**Crystals that contain aluminium, calculated Grüneisen parameter, Drude plasma energy, heat capacity at 300 K and Young's modulus**

This entry records Grüneisen parameter, Drude plasma energy, heat capacity at 300 K and Young's modulus for 9 crystals that contain aluminium. None of the values are measured: each comes from a PBEsol calculation in VASP 6.6.1.

```
crystal   structure  Grüneisen parameter at 300 K  Drude plasma energy (eV)  isobaric heat capacity at 300 K (J/(K·mol of atoms))  Young's modulus (GPa)
LiAl          Fd-3m                          1.34                       3.0                                                 22.31                  85.70
LuAl3    Cu3Au type                          1.61                       6.1                                                 23.40                 164.76
HfAl3        I4/mmm                          1.53                       4.8                                                 23.00                 212.46
Al3Pt2        P-3m1                          1.90                       5.4                                                 23.05                 211.65
LiAl2Ir     Heusler                          1.67                       7.1                                                 21.97                 176.93
TaAl3        P4/mmm                          1.75                       5.7                                                 23.48                 116.38
AlCu           Pmmn                          2.01                       6.7                                                 23.63                 132.99
Al3Cu        I4/mmm                          2.37                      10.5                                                 24.16                  96.83
TaAl3        I4/mmm                          1.56                       2.0                                                 22.32                 260.40
```

On the whole, crystals with a higher Drude plasma energy also have a larger Grüneisen parameter. The tendency is not without exceptions. It does not hold for LuAl3 against Al3Pt2: Drude plasma energy 6.1 eV against 5.4 eV, but Grüneisen parameter 1.61 against 1.90, so the Grüneisen parameter of LuAl3 is smaller. Drude plasma energy runs from 2.0 eV for TaAl3 (I4/mmm) up to 10.5 eV for Al3Cu.